Table of density of states near the Fermi level and defect formation energy for point defects in crystals that contain boron

We calculate the density of states near the Fermi level and defect formation energy of 10 point defects in crystals that contain boron with r2SCAN in GPAW 26.7.0, and the table below gives the results.

```
crystal  crystal structure                                           defect  DOS within 0.4 eV of the Fermi level (states/eV per atom)  defect formation energy (eV)
LaB6                 Pm-3m                La interstitial, cell of 29 atoms                                                       0.21                         11.64
B4AsN3                Pmm2        N vacancy (site 1 of 2), cell of 31 atoms                                                       0.11                          5.90
VB2                 P6/mmm                 N interstitial, cell of 25 atoms                                                       0.36                          5.26
MoB2                  R-3m                 N interstitial, cell of 25 atoms                                                       0.21                          3.15
NaPt3B              P6/mmm                      B vacancy, cell of 29 atoms                                                       0.33                          1.81
InBP2                  R3m  B-on-P antisite (4-fold site), cell of 28 atoms                                                       0.15                          1.30
MgSi2B2               Pnnm              Si-on-Mg antisite, cell of 30 atoms                                                       0.26                          1.14
Ga3BAs4               P3m1                      B vacancy, cell of 31 atoms                                                       0.16                          0.74
YB2                 P6/mmm                 O interstitial, cell of 25 atoms                                                       0.25                         -2.28
GaB2As3               P3m1                 F interstitial, cell of 37 atoms                                                       0.06                         -2.50
```

The density of states near the Fermi level does not follow the defect formation energy in any clear way in this set. The 3 crystals that contain arsenic have a mean density of states near the Fermi level of 0.11 states/eV per atom, the others one of 0.25 states/eV per atom. The density of states near the Fermi level is highest for the N interstitial in VB2, at 0.36 states/eV per atom, and lowest for the F interstitial in GaB2As3, at 0.06 states/eV per atom.

Each defect is neutral, and its energy counts atoms exchanged with the pure elements.